Each of the 9 point defects in crystals that contain germanium in the table was calculated with PBEsol in GPAW, and the rows give the resulting maximum gap near the Fermi level and maximum shift of a host atom.

```json
[
  {"crystal": "Si3Ge3N8", "crystal structure": "Imm2", "defect": "N interstitial, cell of 29 atoms", "max. gap near the Fermi level (eV)": 0.26, "max. shift of a host atom (Å)": 0.489},
  {"crystal": "Ge2PBr", "crystal structure": "–", "defect": "P-on-Br antisite, sheet, cell of 32 atoms", "max. gap near the Fermi level (eV)": 0.61, "max. shift of a host atom (Å)": 0.451},
  {"crystal": "Ge2SnTe2Se", "crystal structure": "P3m1", "defect": "Sn vacancy, cell of 23 atoms", "max. gap near the Fermi level (eV)": 0.31, "max. shift of a host atom (Å)": 0.268},
  {"crystal": "SiGeO4", "crystal structure": "P2_1", "defect": "Ge-on-Si antisite, cell of 24 atoms", "max. gap near the Fermi level (eV)": 3.74, "max. shift of a host atom (Å)": 0.164},
  {"crystal": "Si2GeN4", "crystal structure": "P2_1/m", "defect": "Ge-on-Si antisite (site 1 of 2), cell of 28 atoms", "max. gap near the Fermi level (eV)": 3.48, "max. shift of a host atom (Å)": 0.090},
  {"crystal": "MgGeN2", "crystal structure": "R-3m", "defect": "Mg vacancy, cell of 27 atoms", "max. gap near the Fermi level (eV)": 2.64, "max. shift of a host atom (Å)": 0.069},
  {"crystal": "ZnGeP2", "crystal structure": "I-42d", "defect": "Zn-on-Ge antisite, cell of 32 atoms", "max. gap near the Fermi level (eV)": 0.94, "max. shift of a host atom (Å)": 0.062},
  {"crystal": "SiGe3", "crystal structure": "P3m1", "defect": "Si-on-Ge antisite (site 6 of 6), cell of 32 atoms", "max. gap near the Fermi level (eV)": 0.23, "max. shift of a host atom (Å)": 0.043},
  {"crystal": "Si4Ge", "crystal structure": "R3m", "defect": "Si-on-Ge antisite (site 2 of 2), cell of 40 atoms", "max. gap near the Fermi level (eV)": 0.43, "max. shift of a host atom (Å)": 0.042}
]
```

The maximum gap near the Fermi level spans from 0.23 eV for the Si-on-Ge antisite in SiGe3 to 3.74 eV for the Ge-on-Si antisite in SiGeO4. The maximum gap near the Fermi level and the maximum shift of a host atom show no clear relation in this table.